Point defects in crystals that contain magnesium: gap between filled and empty levels and maximum atomic spin moment

We worked through 8 point defects in crystals that contain magnesium in GPAW, computing the gap between filled and empty levels and maximum atomic spin moment of each with PBE0@PBE, and the results went into the table below. The structures we used had already been relaxed with PBE, a different method from the one used here.

```
crystal    crystal structure                                     defect  gap between filled and empty levels (eV)  max. spin moment of an atom (μB)
Mg2B2O5                  P-1                                      10% N                                      3.30                              0.30
Mg2Zr3O8              P6_3mc                 La-doped, cell of 26 atoms                                      2.54                              0.26
CaMgH4                P2_1/m  H vacancy (site 3 of 4), cell of 23 atoms                                      1.79                              0.06
MgZnSeS                 Pmm2                 As-doped, cell of 32 atoms                                      1.92                              0.24
MgZnO2                    Cm                                    8.33% N                                      2.57                              0.25
MgF2                P4_2/mnm                F vacancy, cell of 23 atoms                                      2.14                              0.04
MgCdPCl           I2_12_12_1                 Ge-doped, cell of 32 atoms                                      1.91                              0.13
MgZnSi2N4               P2_1                                    6.25% C                                      2.56                              0.20
```

We saw maximum atomic spin moment follow gap between filled and empty levels in the main, so that a larger gap between filled and empty levels usually went with a larger maximum atomic spin moment. One exception was the F vacancy in MgF2 against Ge-doped MgCdPCl. The F vacancy in MgF2 had the larger gap between filled and empty levels (2.14 eV against 1.91 eV), yet its maximum atomic spin moment was smaller, 0.04 μB against 0.13 μB. We grouped together the 3 crystals that contain oxygen. Their maximum atomic spin moment averaged 0.27 μB, while the other crystals averaged 0.13 μB.